These are my r2SCAN results from VASP 6.6.1 for 13 sheets that contain oxygen, listing the electron affinity and minimum direct gap of each. I took the crystal structures from an earlier relaxation with PBE+D3(BJ) and did not relax them again.

| crystal | form | electron affinity (eV) | minimum direct gap (eV) |
|---|---|---|---|
| LaBiS2O | 2 layers | 4.5 | 0.84 |
| NiO2 | 2 layers | 7.3 | 1.63 |
| WO2 | 4 layers | 5.3 | 1.71 |
| WMoO4 | single layer | 5.6 | 1.90 |
| SnO | 4 layers | 3.9 | 2.03 |
| PtO2 | 5 layers | 5.7 | 2.23 |
| TaVO5 | 2 layers | 6.9 | 2.46 |
| TeO2 | single layer | 3.3 | 2.95 |
| PbO | 2 layers | 2.1 | 3.02 |
| Mg2H2O3 | 2 layers | 0.5 | 3.48 |
| CdMoTeO6 | single layer | 4.8 | 3.60 |
| ZrP2H2O6 | 2 layers | 2.0 | 4.89 |
| AlClO | 3 layers | 1.6 | 6.90 |

AlClO has the largest minimum direct gap in the table at 6.90 eV, and LaBiS2O has the smallest minimum direct gap at 0.84 eV. Crystals with a larger minimum direct gap mostly have a smaller electron affinity, though not in every case. One case that doesn't fit is TaVO5 compared with LaBiS2O. The minimum direct gap of TaVO5 is 2.46 eV and that of LaBiS2O is 0.84 eV, but the electron affinity of TaVO5 (6.9 eV) is larger than the 4.5 eV of LaBiS2O. A further case is CdMoTeO6 against TeO2. Although CdMoTeO6 has the larger minimum direct gap (3.60 eV vs. 2.95 eV), the electron affinity of CdMoTeO6 is larger than that of TeO2, 4.8 eV vs. 3.3 eV.